Table of density, mean nearest-neighbour distance and band gap for crystals that contain bismuth

We computed the density, mean nearest-neighbour distance and band gap of 10 crystals that contain bismuth with PBE+D3(BJ) in VASP. The values are listed below.

| crystal | structure | density (g/cm³) | mean nearest-neighbour distance (Å) | band gap (eV) |
|---|---|---|---|---|
| Bi2O3 | Pccn | 8.856 | 2.1441 | 2.3 |
| CuBiP2Se6 | P-31c | 5.640 | 2.3327 | 0.6 |
| Bi2S2O | P4/nmm | 7.659 | 2.5080 | 0.9 |
| AuBiSbCl | P3m1 | 9.249 | 2.6529 | 0.0 |
| BiSb3Te3SeS2 | Cm | 6.455 | 2.8926 | 0.5 |
| Bi4Se3 | R-3m | 8.540 | 2.9605 | 0.0 |
| PdBi2 | I4/mmm | 12.066 | 2.9693 | 0.0 |
| Bi4SeS | P-3m1 | 8.935 | 2.9802 | 0.0 |
| BiSbTe3 | P2/m | 7.258 | 3.0530 | 0.2 |
| Bi4AsTe4I | C2/m | 7.808 | 3.0667 | 0.0 |

In most cases, a larger mean nearest-neighbour distance goes together with a smaller band gap. BiSbTe3 is an exception to this trend: its mean nearest-neighbour distance is larger than that of AuBiSbCl (3.0530 Å against 2.6529 Å), yet its band gap is larger (0.2 eV against 0.0 eV).